The table lists the band gaps of 9 crystals of space group Fm-3m, as calculated with HSE06@PBE in GPAW 26.7.0. All structures had previously been relaxed using PBE. Values of mean atomic mass are taken from the formula and were not calculated.

```
crystal    mean atomic mass (u)  band gap (eV)
Sr6BiSbN2                 88.45            1.2
KAl2MoF6                  30.30            1.5
K2TaAsO6                  43.01            3.4
MgMoPb2O6                 63.06            3.5
Ba2ZrPbO6                 66.91            3.6
K2TaNbO6                  44.80            3.6
Rb2ZrCl6                  52.76            5.3
Cs2NaInF6                 51.76            7.5
RbKCa2F6                  31.87            8.4
```

The band gap and the mean atomic mass do not appear to be related in any clear way here. Among the listed crystals, 3 contain fluorine. Their mean band gap is 5.8 eV, compared with 3.4 eV for the rest. Of the listed crystals, RbKCa2F6 has the largest band gap, at 8.4 eV, and Sr6BiSbN2 the smallest, at 1.2 eV.